## Zinc-doped crystals: distance to the site's neighbours, change in volume per atom and substitution energy from calculation

This table reports the distance to the site's neighbours, change in volume per atom and substitution energy of 11 zinc-doped crystals, calculated with PET-MAD-S 1.6 using UPET 0.3.1.

| crystal | crystal structure | defect | mean distance to neighbours (Å) | change in volume (%) | substitution energy (eV) |
|---|---|---|---|---|---|
| HfNi2Si2 | I4/mmm | Zn-doped, cell of 25 atoms | 2.332 | 0.6 | 1.4 |
| LiNb3O8 | Cmcm | Zn-doped, cell of 48 atoms | 1.861 | 0.2 | 1.8 |
| TiAlRu2 | Heusler | Zn-doped, cell of 32 atoms | 2.626 | 0.1 | 1.8 |
| Pt2MoSi3 | Pmc2_1 | Zn-doped, cell of 24 atoms | 2.542 | −0.1 | 1.8 |
| TaNbGa6 | P4/mmm | Zn-doped, cell of 32 atoms | 2.801 | −0.1 | 0.0 |
| Al2Cu | P2/m | Zn-doped, cell of 36 atoms | 2.692 | −0.3 | 0.1 |
| Zr2Ga | I4/mcm | Zn-doped, cell of 24 atoms | 2.845 | −0.3 | 0.9 |
| AuSn | NiAs type | Zn-doped, cell of 32 atoms | 2.836 | −0.3 | 0.2 |
| BaHg | CsCl type | Zn-doped, cell of 32 atoms | 3.572 | −0.3 | 0.8 |
| AlGaInSb3 | P3m1 | Zn-doped, +1% biaxial strain in the (0001) plane, cell of 24 atoms | 2.648 | −1.1 | 0.3 |
| Li4In2CdPd | R3m | Zn-doped, cell of 32 atoms | 2.996 | −1.6 | 0.0 |

In most cases, a larger change in volume per atom goes together with a smaller distance to the site's neighbours. Compared with Zn-doped AlGaInSb3, Zn-doped Zr2Ga has a larger change in volume per atom (−0.3 % vs. −1.1 %) and still a larger distance to the site's neighbours (2.845 Å vs. 2.648 Å), contrary to the trend. Of all entries, Zn-doped LiNb3O8 has the smallest distance to the site's neighbours at 1.861 Å, whereas Zn-doped BaHg reaches 3.572 Å, the largest distance to the site's neighbours listed.

In these calculations the defects carry no charge, and the energies are referenced to the pure elements, with which atoms are exchanged.